This table holds change in volume per atom, distance to the site's neighbours and density of states near the Fermi level of 10 point defects in crystals that contain selenium. Each value is an rVV10 result from the unnamed code.

```
crystal        crystal structure                      defect  change in volume (%)  mean distance to neighbours (Å)  DOS within 0.4 eV of the Fermi level (states/eV per atom)
PtSe2                  CdI2 type   Y-doped, cell of 27 atoms                   7.6                            2.819                                                       0.29
TaPt3Se4S4                  P3m1   I-doped, cell of 36 atoms                   2.2                            3.045                                                       0.26
TiSe2                  CdI2 type                    11.1% Hf                   1.9                            2.671                                                       0.38
PdSe2                       Pa-3  Bi-doped, cell of 24 atoms                   1.6                            2.763                                                       0.56
Nb2PdSe2S4                  C2/m  Ga-doped, cell of 45 atoms                   0.6                            2.467                                                       0.19
ZrTiSe4                     P2/m  Sb-doped, cell of 24 atoms                   0.3                            2.879                                                       0.36
TaMo4Se10                     P1   W-doped, cell of 30 atoms                   0.0                            2.574                                                       0.37
Pt5Te2Se8                   P3m1   P-doped, cell of 60 atoms                  -0.4                            2.462                                                       0.34
VSe2                   CdI2 type   S-doped, cell of 27 atoms                  -0.7                            2.364                                                       0.70
Zr2HfTe2Se2S2                 C2  Ti-doped, cell of 27 atoms                  -1.5                            2.651                                                       0.23
```

The density of states near the Fermi level ranges from 0.19 states/eV per atom for Ga-doped Nb2PdSe2S4 to 0.70 states/eV per atom for S-doped VSe2. Here the density of states near the Fermi level varies without a clear connection to the distance to the site's neighbours. Split the table into the 3 crystals that contain sulfur and the rest. The mean density of states near the Fermi level is 0.23 states/eV per atom in the first group and 0.43 states/eV per atom in the second.